# The density and effective hole mass of crystals that contain selenium

The table below collects the density and effective hole mass of 17 crystals that contain selenium, all of them calculated with PBEsol in VASP.

```
crystal              density (g/cm³)  hole mass (mₑ)
La8TeSe2SO8 (C2/m)              6.35           0.813
ZnPb2Se3 (P3m1)                 6.33           0.537
GaIn3Hg2Se8 (C2)                6.19           0.172
Ga3InHg2Se8 (C2)                6.13           0.208
Cd2PbSe3 (P3m1)                 5.91           0.842
SrWSe4 (I4_1/a)                 5.62           0.983
AlGa2InSe6 (Cm)                 5.43           0.832
Zn3Cd2Se4S (R3m)                5.33           0.268
LiIn3As2Se2 (P-4m2)             5.07           0.108
Zn2Cd2SeS3 (R3m)                4.86           0.303
Be2TeSe (P-4m2)                 4.79           0.302
Na2Cd3SeS3 (R3m)                4.07           0.439
SiSnSe2S2 (C2)                  3.87           0.627
Ca5Se4O (I4/mmm)                3.79           0.420
CuSeCN (P6_3mc)                 3.64           0.515
CsNaSe (P4/nmm)                 3.52           1.373
Mg4TeSe3 (R3m)                  3.44           0.479
```

Among these crystals the effective hole mass is largest for CsNaSe, at 1.373 mₑ, and smallest for LiIn3As2Se2, at 0.108 mₑ. In this table the density does not follow the effective hole mass in any evident manner.